## Electron affinity, band gap and ionisation energy for a set of films that contain potassium

This table holds the electron affinity, band gap and ionisation energy that I calculated for 9 films that contain potassium. The calculations were done with LDA in VASP. The crystal structures were relaxed beforehand with PBE.

| crystal | crystal structure | film | electron affinity (eV) | band gap (eV) | ionisation energy (eV) |
|---|---|---|---|---|---|
| K2SiBrF5(110) | – | 12 Å, Br at the surface | 2.89 | 1.41 | 4.30 |
| KAlMo2O8(10-10) | P-3m1 | 9.7 Å | 6.08 | 0.59 | 6.67 |
| K2SiF6(110) | – | 12 Å, F at the surface | 1.98 | 6.64 | 8.62 |
| Cs2RbKI4(11-20) | – | 11 Å, K at the surface | 2.26 | 3.22 | 5.48 |
| CsKSnCl6(110) | F-43m | 14.9 Å | 4.93 | 2.47 | 7.40 |
| K2PdCl6(111) | Fm-3m | 23.0 Å | 5.93 | 1.09 | 7.02 |
| KYC4(010) | C2/m | 7.7 Å | 3.42 | 2.55 | 5.97 |
| KCaCO3F(11-20) | P-6m2 | 10.3 Å | 2.13 | 3.89 | 6.02 |
| KInTe2(101) | I4/mcm | 11.3 Å | 3.82 | 1.19 | 5.01 |

The largest band gap in the table belongs to K2SiF6(110) (6.64 eV), the smallest to KAlMo2O8(10-10) (0.59 eV). As a rule, the band gap is smaller where the electron affinity is larger, though not in every case. This does not hold for CsKSnCl6(110) and K2SiBrF5(110). Although CsKSnCl6(110) has the larger electron affinity (4.93 eV against 2.89 eV), its band gap of 2.47 eV is larger than that of K2SiBrF5(110), 1.41 eV. Among the entries, 3 crystals contain fluorine. Their mean band gap comes to 3.98 eV, while the remaining crystals give 1.85 eV.